**Comparison of band gap and volume per atom across crystals of space group P-4m2**

The table lists the band gap and volume per atom of 12 crystals of space group P-4m2, calculated with RPBE+D3 in VASP. The mean atomic mass follows directly from each formula and is not a calculated quantity.

| crystal | mean atomic mass (u) | band gap (eV) | volume per atom (Å³) |
|---|---|---|---|
| AlBP2 | 24.9 | 0.7 | 15.9 |
| Ga2SbAs | 84.0 | 0.0 | 26.5 |
| Al2SbAs | 62.7 | 0.8 | 26.4 |
| InAlSb2 | 96.3 | 0.5 | 32.6 |
| In2SbAs | 106.6 | 0.0 | 32.6 |
| InBP2 | 46.9 | 0.2 | 17.9 |
| KLiH2Se2 | 34.3 | 2.3 | 22.8 |
| B2SbAs | 54.6 | 0.9 | 16.1 |
| AlInAs2 | 72.9 | 0.7 | 26.0 |
| GaBP2 | 35.6 | 0.4 | 15.7 |
| GeSnC14 | 22.5 | 1.7 | 7.7 |
| Hg2SeS | 128.1 | 0.0 | 28.2 |

In the series AlBP2 15.9 Å³, GaBP2 15.7 Å³, InBP2 17.9 Å³, only one element changes, moving down its group, but the volume per atom neither rises nor falls throughout. Where the volume per atom is larger, the mean atomic mass is mostly higher too. Compare KLiH2Se2 and B2SbAs. The volume per atom is larger for KLiH2Se2 (22.8 Å³) than for B2SbAs (16.1 Å³), while the mean atomic mass is lower for KLiH2Se2 (34.3 u) than for B2SbAs (54.6 u). For the 4 entries that contain boron, the mean volume per atom comes to 16.4 Å³. For the rest it is 25.4 Å³.